For 7 films with (110) faces, the table shows the electron affinity and minimum direct gap. These were obtained from LDA calculations in SIESTA. The crystal structures had been relaxed with r2SCAN before these calculations.

\begin{tabular}{lrrrr}
\hline
crystal & crystal structure & film & electron affinity (eV) & minimum direct gap (eV) \\
\hline
SnSiO4(110) & C222\_1 & 15.4 Å & 6.0 & 2.74 \\
Ga2SeS(110) & Pmn2\_1 & 10.4 Å & 4.3 & 1.43 \\
ZrTiO4(110) & C2/m & 11.0 Å & 4.1 & 3.24 \\
AlN(110) & rock salt & 15.7 Å & 3.5 & 1.41 \\
Mg2SeS(110) & P4/mmm & 5.3 Å & 3.1 & 2.81 \\
CaBrCl(110) & P2/m & 14.2 Å & 2.6 & 4.33 \\
Sr2SeS(110) & P4/mmm & 6.2 Å & 1.7 & 2.69 \\
\hline
\end{tabular}

The minimum direct gap does not follow the electron affinity in any clear way in this table.